### A survey of crystals of two elements: computed minimum optical phonon frequency, shear modulus and bulk modulus

The table below collects the minimum optical phonon frequency, shear modulus and bulk modulus of 10 crystals of two elements, all of which were calculated at the vdW-DF-cx level with SIESTA.

```
crystal  structure  min. optical phonon at Γ (cm⁻¹)  shear modulus (GPa)  bulk modulus (GPa)
Sb2Se3        R-3m                            57.28                   24                35.5
ZrS2     CdI2 type                           156.12                   30                41.1
CaAl2       P6/mmm                           150.28                   43                50.0
PtTe2    CdI2 type                           100.30                   33                65.9
VGa         P4/mmm                           178.67                   60               157.8
SnO2      fluorite                           325.55                   58               189.5
NbMo2         Fmmm                           149.20                  105               249.2
CuIr       WC type                            99.18                   91               252.0
ZrO2      fluorite                           264.39                  112               255.9
ReMo2         Fmmm                           106.65                  134               314.5
```

The shear moduli do not follow the minimum optical phonon frequencies in any recognisable way across these crystals. A similar minimum optical phonon frequency does not guarantee a similar shear modulus: CaAl2 and NbMo2, with 150.28 cm⁻¹ and 149.20 cm⁻¹, have shear moduli of 43 GPa and 105 GPa.